Screening crystals that contain aluminium by Fermi velocity, density of states near the Fermi level and formation energy

This screening covered 9 crystals that contain aluminium. Their Fermi velocity, density of states near the Fermi level and formation energy were computed with revPBE in Quantum ESPRESSO and are collected in the table. Keep in mind that the mean atomic mass is taken from the formula and is not an output of the calculations.

```
crystal             mean Fermi velocity (×10⁵ m/s)  mean atomic mass (u)  DOS within 0.2 eV of the Fermi level (states/eV per atom)  formation energy (eV/atom)
TiAl (R-3m)                                   2.80                  37.4                                                       1.14                     -0.1951
AlRu (CsCl type)                              5.30                  64.0                                                       0.84                     -0.6283
Zr3Al (Cu3Au type)                            3.13                  75.2                                                       0.77                     -0.2961
NbAl (R-3m)                                   4.62                  59.9                                                       0.73                     -0.1071
AlMo (R-3m)                                   5.69                  61.5                                                       0.65                     -0.0123
TaAl (R-3m)                                   4.69                 104.0                                                       0.63                     -0.0760
Li2AlPd (F-43m)                               8.39                  36.8                                                       0.38                     -0.5070
Mg2AlPd (F-43m)                              10.35                  45.5                                                       0.26                     -0.3874
Zn2AlPd (F-43m)                              12.62                  66.0                                                       0.21                     -0.3151
```

Where the Fermi velocity is higher, the density of states near the Fermi level is usually lower. The rule does not hold for every pair. Although AlRu has the higher Fermi velocity (5.30 ×10⁵ m/s, compared with 4.62 ×10⁵ m/s for NbAl), its density of states near the Fermi level of 0.84 states/eV per atom is higher than the 0.73 states/eV per atom of NbAl. Averaged over the 3 crystals that contain palladium, the Fermi velocity is 10.45 ×10⁵ m/s. For the remaining crystals the mean is 4.37 ×10⁵ m/s.